What follows is a table of 9 films that contain germanium together with their band gap, ionisation energy and electron affinity. The values are not measured but calculated, using HSE06@PBE as implemented in GPAW. Before these calculations were made, the structures had been relaxed with a different method, PBEsol.

```
crystal         crystal structure              film  band gap (eV)  ionisation energy (eV)  electron affinity (eV)
GeO2(100)                P4_2/mnm            11.1 Å          3.736                    9.81                     6.1
GeSe2(110)                  I-42d             8.2 Å          2.372                    6.67                     4.3
Ge2N2O(110)                Cmc2_1            14.8 Å          3.422                    7.54                     4.1
Ge4Te2SeS(010)                 Cm            10.0 Å          0.995                    4.91                     3.9
GeTe2O6(010)               P2_1/c            13.8 Å          4.022                    7.83                     3.8
SiGe(110)             zinc blende   7.9 Å, H-capped          1.844                    4.90                     3.1
Si5Ge(010)                   Imm2   5.8 Å, H-capped          2.127                    5.08                     3.0
RbGeCl3(100)               P2_1/m            10.9 Å          4.725                    6.54                     1.8
GeC(10-10)               wurtzite  11.2 Å, H-capped          3.512                    4.90                     1.4
```

Averaged over the 3 crystals that contain oxygen, the ionisation energy comes to 8.39 eV, compared with 5.50 eV for the remainder. Comparing the electron affinity with the ionisation energy, one finds that the two mostly rise together, a larger electron affinity going with a higher ionisation energy in most of the table. A departure from this tendency is seen for GeSe2(110) and GeTe2O6(010). Of the two, GeSe2(110) has the larger electron affinity, 4.3 eV compared with 3.8 eV, whereas its ionisation energy, 6.67 eV, is lower than the 7.83 eV of GeTe2O6(010). Another departure occurs between Ge4Te2SeS(010) and RbGeCl3(100). Here Ge4Te2SeS(010) combines the larger electron affinity, 3.9 eV as against 1.8 eV, with an ionisation energy of 4.91 eV that is lower than that of RbGeCl3(100) (6.54 eV).